### Calculated mean nearest-neighbour distance, density and band gap across crystals that contain chlorine

The table lists the mean nearest-neighbour distance, density and band gap of 8 crystals that contain chlorine, which we calculate with PBEsol in GPAW. Unlike the other columns, the mean atomic mass depends only on the formula.

| crystal | structure | mean nearest-neighbour distance (Å) | density (g/cm³) | band gap (eV) | mean atomic mass (u) |
|---|---|---|---|---|---|
| KHgCl3 | cubic perovskite | 2.83 | 4.01 | 0.000 | 69 |
| FeCuCl4 | Cmmm | 2.36 | 3.59 | 0.000 | 44 |
| LuYPCl | R3m | 2.70 | 6.47 | 0.000 | 83 |
| CsRbPdBr5Cl | Imm2 | 2.71 | 4.51 | 0.453 | 84 |
| Mg2AsCl | P3m1 | 2.53 | 2.89 | 1.174 | 40 |
| Ca2Br3Cl | Pm | 2.80 | 3.19 | 4.482 | 59 |
| Na2ClF | P4/mmm | 2.61 | 2.32 | 5.188 | 25 |
| KClO4 | F-43m | 1.74 | 2.18 | 5.294 | 23 |

Where the mean atomic mass is higher, the density is usually higher too. CsRbPdBr5Cl and LuYPCl run against this tendency: CsRbPdBr5Cl has the higher mean atomic mass of the two (84 u against 83 u), yet its density, 4.51 g/cm³, is lower than that of LuYPCl, 6.47 g/cm³.

Although the atoms of CsRbPdBr5Cl are heavier than those of LuYPCl, CsRbPdBr5Cl has the lower density. Density is mean atomic mass over volume per atom, and the volume per atom of CsRbPdBr5Cl (31.1 Å³) exceeds that of LuYPCl (21.2 Å³). Despite a similar mean atomic mass, 83 u for LuYPCl and 84 u for CsRbPdBr5Cl, the two differ clearly in the density: 6.47 g/cm³ against 4.51 g/cm³.